# Crystals that contain iridium: density, transverse speed of sound and bulk modulus

Below you'll find density, transverse speed of sound and bulk modulus for 14 crystals that contain iridium. These are calculated values (SevenNet-l3i5, run in SevenNet 0.13.0).

\begin{tabular}{lrrrr}
\hline
crystal & structure & density (g/cm³) & transverse speed of sound (km/s) & bulk modulus (GPa) \\
\hline
Zr3Al3PdIr2 & P-62m & 8.8 & 1.71 & 154.14 \\
Co2IrSi6 & P-3m1 & 6.5 & 1.73 & 164.55 \\
CuPtIrRu & P4mm & 16.2 & 2.05 & 189.76 \\
TaCoNiIr & Pmmm & 15.3 & 2.10 & 250.24 \\
PdIrRe6 & P-6m2 & 19.7 & 2.25 & 348.02 \\
PtRhIr2 & I4/mmm & 19.2 & 2.25 & 299.06 \\
Ti2MnIr & P4/mmm & 9.8 & 2.29 & 167.53 \\
SrIr2PbO6 & Pmn2\_1 & 10.0 & 2.30 & 173.63 \\
AlCu2Ir & Cmmm & 10.7 & 2.35 & 185.19 \\
ZrIr3 & Cu3Au type & 17.5 & 2.43 & 273.16 \\
Al4CoNi2Ir & Pmmm & 7.9 & 2.68 & 181.70 \\
Al8Co3Ir5 & Pmmm & 10.9 & 2.69 & 214.85 \\
NbIr2RuO8 & Imm2 & 8.7 & 2.75 & 233.60 \\
Al4Co2NiIr & Pmm2 & 8.0 & 2.86 & 194.14 \\
\hline
\end{tabular}

The bulk modulus ranges from 154.14 GPa for Zr3Al3PdIr2 up to 348.02 GPa for PdIrRe6. Going up in density, the bulk modulus mostly goes up as well: a higher density tends to come with a higher bulk modulus. A case that breaks the pattern is SrIr2PbO6. Its density is higher than that of Al4Co2NiIr (10.0 g/cm³ vs. 8.0 g/cm³), and still its bulk modulus is lower, 173.63 GPa against 194.14 GPa for Al4Co2NiIr. Zr3Al3PdIr2 and NbIr2RuO8 are practically tied on density (8.8 g/cm³ vs. 8.7 g/cm³), while the bulk modulus differs clearly (154.14 GPa vs. 233.60 GPa).